Here we look at 10 point defects in crystals that contain germanium. For each of them the table gives the outward shift of the neighbours and maximum shift of a host atom, calculated with Tersoff in LAMMPS 22 Jul 2025.

```
crystal  crystal structure                                                                                                 defect  mean outward shift of neighbours (Å)  max. shift of a host atom (Å)
SiGe                    Cm                                                             Ge vacancy (site 1 of 6), cell of 35 atoms                                −0.664                          2.611
Si9Ge                   Cm                                                             Si vacancy (site 6 of 9), cell of 29 atoms                                −0.622                          2.504
SiGe15                P3m1                                                     Si-on-Ge antisite (site 4 of 15), cell of 48 atoms                                −0.034                          0.036
Si3Ge2                 R3m                                                      Si-on-Ge antisite (site 1 of 4), cell of 40 atoms                                −0.031                          0.038
SiGe5               C222_1                                                                    Ge-on-Si antisite, cell of 24 atoms                                 0.030                          0.030
Si3Ge                 P3m1  Ge-on-Si antisite (next to 1 Ge and 3 Si), −1.5% biaxial strain in the (0001) plane, cell of 36 atoms                                 0.033                          0.034
SiGe7                  R3m                                                             Ge vacancy (site 3 of 7), cell of 31 atoms                                 0.085                          0.107
Si2Ge                 C2/m                                                             Si vacancy (site 3 of 4), cell of 23 atoms                                 0.113                          0.235
Si5Ge3                Amm2                                                             Si vacancy (site 2 of 4), cell of 31 atoms                                 0.153                          0.210
Si3Ge4                 R3m                                                             Si vacancy (site 2 of 6), cell of 41 atoms                                 0.182                          0.273
```

If we compare the maximum shift of a host atom with the outward shift of the neighbours, no clear pattern appears in this set of crystals. The outward shift of the neighbours of the Si vacancy in Si3Ge4, 0.182 Å, is the largest in the table, while that of the Ge vacancy in SiGe, −0.664 Å, is the smallest.